Calculated formation energy and mean nearest-neighbour distance for crystals that contain indium

Table of formation energy and mean nearest-neighbour distance, calculated with PET-OMat-S in UPET, covering 9 crystals that contain indium. The mean atomic mass is not a calculated result but follows from the formula.

| crystal | structure | mean atomic mass (u) | formation energy (eV/atom) | mean nearest-neighbour distance (Å) |
|---|---|---|---|---|
| KInP2S7 | C2 | 40.03 | -0.529 | 2.2253 |
| Al2Ga3InAs6 | Pm | 68.96 | -0.352 | 2.4954 |
| MnInCu2 | Heusler | 74.21 | 0.063 | 2.6773 |
| YInCo2 | Pmma | 80.40 | -0.258 | 2.5741 |
| Ga3InSb3As | P3m1 | 95.52 | -0.129 | 2.6533 |
| GaIn4Sb2As3 | Cm | 99.73 | -0.186 | 2.6510 |
| In3Cu | Cu3Au type | 102.00 | 0.165 | 3.1661 |
| GaIn3Ag3Au | Amm2 | 116.85 | -0.040 | 2.9279 |
| InGeSbTe4 | I-4m2 | 117.09 | -0.069 | 2.9627 |

The highest formation energy in the table is that of In3Cu (0.165 eV/atom), the lowest that of KInP2S7 (-0.529 eV/atom). In crystals whose mean nearest-neighbour distance is larger, the formation energy is mostly higher. InGeSbTe4 goes against this: its mean nearest-neighbour distance is larger than that of MnInCu2 (2.9627 Å against 2.6773 Å), yet its formation energy of -0.069 eV/atom is lower than the 0.063 eV/atom of MnInCu2.